The table lists the band gaps of 13 crystals of space group I-4, which I calculated with LAK in VASP. The calculations start from structures previously relaxed with PBEsol. Only the mean atomic mass is not a calculated quantity here, since it follows from the formula.

| crystal | mean atomic mass (u) | band gap (eV) |
|---|---|---|
| Si5GeN8 | 23.2 | 4.698 |
| HfSi5N8 | 30.8 | 4.315 |
| AlGaCdS4 | 48.2 | 3.503 |
| ZnAl2Se4 | 62.2 | 3.369 |
| Si5CN8 | 18.9 | 3.126 |
| Mg2SiSnN4 | 31.4 | 2.998 |
| MgAg2SiS4 | 49.5 | 2.673 |
| In2CdS4 | 67.2 | 2.369 |
| HgAl2Se4 | 81.5 | 2.279 |
| In2HgS4 | 79.8 | 1.865 |
| Li2GePbS4 | 52.7 | 1.736 |
| GaInAg2Te4 | 113.8 | 0.898 |
| GaInCu2Se4 | 78.4 | 0.660 |

Broadly, the mean atomic mass falls as the band gap rises across the table, though not in every case. Compared with Si5CN8, HfSi5N8 has a larger band gap (4.315 eV against 3.126 eV) and still a mean atomic mass that is higher (30.8 u against 18.9 u). The band gap ranges from 0.660 eV for GaInCu2Se4 to 4.698 eV for Si5GeN8.